A table of outward shift of the neighbours, gap between filled and empty levels and maximum atomic spin moment for nitrogen vacancies

Using VASP with PBEsol, I calculated the outward shift of the neighbours, gap between filled and empty levels and maximum atomic spin moment of 12 nitrogen vacancies, and these are the values.

| crystal | crystal structure | defect | mean outward shift of neighbours (Å) | gap between filled and empty levels (eV) | max. spin moment of an atom (μB) |
|---|---|---|---|---|---|
| BaC2S2N2 | C2/c | N vacancy, cell of 27 atoms | -0.8 | 0.2 | 0.291 |
| Ge3N4 | I-43d | N vacancy, cell of 27 atoms | -0.1 | 0.0 | 0.106 |
| Si3N4 | P6_3/m | N vacancy (site 1 of 2), cell of 27 atoms | -0.1 | 0.0 | 0.101 |
| Si5GeN8 | Cc | N vacancy (site 4 of 8), cell of 27 atoms | -0.1 | 0.4 | 0.161 |
| Si3Ge3N8 | P-6 | N vacancy (next to 3 Si), cell of 27 atoms | -0.1 | 0.0 | 0.095 |
| Zn4Si3GeN8 | P1 | N vacancy (site 2 of 8), cell of 31 atoms | -0.1 | 0.1 | 0.151 |
| Y2AlN3 | R3 | N vacancy (next to 1 Al and 3 Y), cell of 23 atoms | 0.0 | 0.0 | 0.131 |
| BN | Cmc2_1 | N vacancy, −3% biaxial strain in the (10-10) plane, cell of 31 atoms | 0.0 | 0.5 | 0.206 |
| Al2Ga3InN6 | P3m1 | N vacancy (site 4 of 6), cell of 35 atoms | 0.0 | 0.0 | 0.048 |
| Al3NO3 | R-3m | N vacancy, cell of 55 atoms | 0.0 | 0.2 | 0.153 |
| Si3Sn3N8 | C2 | N vacancy (site 1 of 4), cell of 27 atoms | 0.1 | 0.0 | 0.135 |
| Ga2B3N5 | Cm | N vacancy (site 2 of 5), cell of 29 atoms | 0.1 | 0.0 | 0.145 |

The maximum atomic spin moment ranges from 0.048 μB for the N vacancy in Al2Ga3InN6 to 0.291 μB for the N vacancy in BaC2S2N2. Broadly, the gap between filled and empty levels rises with the maximum atomic spin moment across the table, though not in every case. This does not hold for the N vacancy in BaC2S2N2 and the N vacancy in Si5GeN8. With 0.291 μB against 0.161 μB, the N vacancy in BaC2S2N2 has the larger maximum atomic spin moment, yet its gap between filled and empty levels is smaller: 0.2 eV against 0.4 eV.